Bulk modulus and elastic constant C33 across crystals of four elements

For 7 crystals of four elements, the bulk modulus and elastic constant C33 given here were computed with PBEsol, using VASP.

| crystal | structure | bulk modulus (GPa) | C33 (GPa) |
|---|---|---|---|
| AlIn3Sb3P | R3m | 49 | 93.55 |
| La2CdSiO6 | R-3 | 161 | 263.75 |
| Mg2ZnCdTe4 | P3m1 | 40 | 70.35 |
| Mg6TeSeO12 | R-3 | 135 | 214.90 |
| BaCaLi2As2 | P-3m1 | 43 | 67.36 |
| Li4CuAuSb2 | R3m | 60 | 136.91 |
| Zn2GaIn3O8 | R-3m | 155 | 260.85 |

Sorting the table by elastic constant C33 shows the bulk modulus changing in the same direction in most cases, if not in all. Compare Mg2ZnCdTe4 with BaCaLi2As2. The former has the higher elastic constant C33, 70.35 GPa against 67.36 GPa, but its bulk modulus is lower, 40 GPa against 43 GPa.

Taking only the 3 crystals that contain oxygen, the bulk modulus averages 150 GPa, whereas the others average 48 GPa. At 161 GPa, the bulk modulus of La2CdSiO6 is the highest listed, whereas that of Mg2ZnCdTe4, at 40 GPa, is the lowest.